**Table of Young's modulus, maximum zone-centre phonon frequency without LO shift and bulk modulus: crystals of space group Amm2**

For 9 crystals of space group Amm2, the following table gives the Young's modulus, maximum zone-centre phonon frequency without LO shift and bulk modulus. All values were calculated with PET-MAD-S 1.6+D3(BJ), using UPET. Calculations of this kind do not show whether all of these crystals can actually be made, and some of them exist only on paper.

\begin{tabular}{lrrr}
\hline
crystal & Young's modulus (GPa) & max. phonon at Γ, no LO shift (cm⁻¹) & bulk modulus (GPa) \\
\hline
K4Ag2BiAs & 22.0 & 206.99 & 20.95 \\
MoSiN2F4 & 29.2 & 1235.16 & 24.90 \\
Mg3Cd5Te8 & 32.0 & 280.70 & 38.91 \\
In4SbP3 & 67.6 & 312.98 & 59.75 \\
Zn4Te2SeS & 69.5 & 279.33 & 57.67 \\
NbInF8 & 77.2 & 715.73 & 46.29 \\
ScNbF8 & 82.2 & 720.51 & 44.48 \\
Al4SbAs3 & 90.8 & 375.92 & 63.91 \\
Al2Ga2SbAs3 & 92.4 & 375.68 & 64.90 \\
\hline
\end{tabular}

Crystals with a higher Young's modulus mostly have a higher bulk modulus as well. Compare ScNbF8 with In4SbP3. The Young's modulus of ScNbF8 is 82.2 GPa, that of In4SbP3 67.6 GPa, and yet the bulk modulus of ScNbF8 (44.48 GPa) is lower than that of In4SbP3 (59.75 GPa).